The entries of the following table give the Sommerfeld coefficient and maximum lasting d-shell moment of 12 crystals of two elements, as computed with PBEsol+DMFT in w2dynamics. Before these calculations, the structures were relaxed with a different method, PBEsol. The DMFT results are for the paramagnetic state at 600 K.

```
crystal              Sommerfeld coefficient γ (mJ/(K²·mol of atoms))  max. lasting moment of a d shell (μB)
PtRu (P4/mmm)                                                   3.58                                  0.231
Co3As (Pm-3n)                                                  17.05                                  0.744
Nb2C (CdI2 type)                                                1.01                                  0.091
CoNi2 (P-3m1)                                                  17.73                                  0.956
MnIr3 (Cu3Au type)                                              6.12                                  1.706
TaCo2 (cubic Laves)                                             5.78                                  0.235
TiSi2 (Fddd)                                                    0.96                                  0.070
Co5Pd3 (Amm2)                                                  29.80                                  1.400
MnAl (CsCl type)                                               21.72                                  1.969
NbAs (WC type)                                                  0.43                                  0.061
VB (Cmcm)                                                       0.89                                  0.050
FeSe (NiAs type)                                               23.52                                  1.557
```

The two ends of the range in maximum lasting d-shell moment are marked by MnAl, with 1.969 μB, and by VB, with 0.050 μB. The maximum lasting d-shell moment and the Sommerfeld coefficient broadly rise together. Where the maximum lasting d-shell moment is larger, the Sommerfeld coefficient is usually larger too. The trend does not hold for every pair. For MnIr3 the maximum lasting d-shell moment is 1.706 μB, larger than the 0.956 μB of CoNi2, but the Sommerfeld coefficient of MnIr3 is 6.12 mJ/(K²·mol of atoms), which is smaller than the 17.73 mJ/(K²·mol of atoms) found for CoNi2.